This table presents the density and band gap of 17 crystals that contain oxygen. The values were computed with LAK using VASP. Such calculations leave open whether every crystal listed can be made. Some exist only on paper.

\begin{tabular}{lrrr}
\hline
crystal & structure & density (g/cm³) & band gap (eV) \\
\hline
SiO2 & P3\_221 & 2.65 & 6.548 \\
ScAl2GaO6 & P-3m1 & 4.35 & 4.300 \\
ScAl2InO6 & R3 & 5.05 & 4.294 \\
Mg2As2O7 & C2/m & 3.92 & 4.291 \\
LaYSc2O6 & P3m1 & 5.13 & 3.860 \\
LiNO3 & R-3c & 2.46 & 3.663 \\
KSbO3 & R-3 & 4.50 & 3.660 \\
Ba2ScNbO6 & Fm-3m & 5.81 & 3.210 \\
Ca2ZrTiO6 & Fm-3m & 4.06 & 3.099 \\
GeO2 & Pbcn & 6.25 & 2.961 \\
KLaZrTiO6 & F-43m & 5.17 & 2.899 \\
SiGeSn2O8 & Imm2 & 6.14 & 2.708 \\
SrSnO3 & Imma & 6.26 & 2.702 \\
ScGaO3 & R3m & 4.53 & 2.685 \\
Li2TaNbO6 & Fm-3m & 5.15 & 2.554 \\
Sr2SnPbO6 & Fm-3m & 6.82 & 0.386 \\
FeO & rock salt & 5.98 & 0.000 \\
\hline
\end{tabular}

The extremes of the density in this set are Sr2SnPbO6, at 6.82 g/cm³, and LiNO3, at 2.46 g/cm³, the former being the highest and the latter the lowest. A higher density is usually accompanied by a smaller band gap in this table. Not every crystal fits. Ba2ScNbO6 has a higher density than ScGaO3 (5.81 g/cm³ against 4.53 g/cm³), but a larger band gap (3.210 eV against 2.685 eV). A mean density of 6.41 g/cm³ is found for the 3 entries that contain tin, against 4.64 g/cm³ for the rest of the table.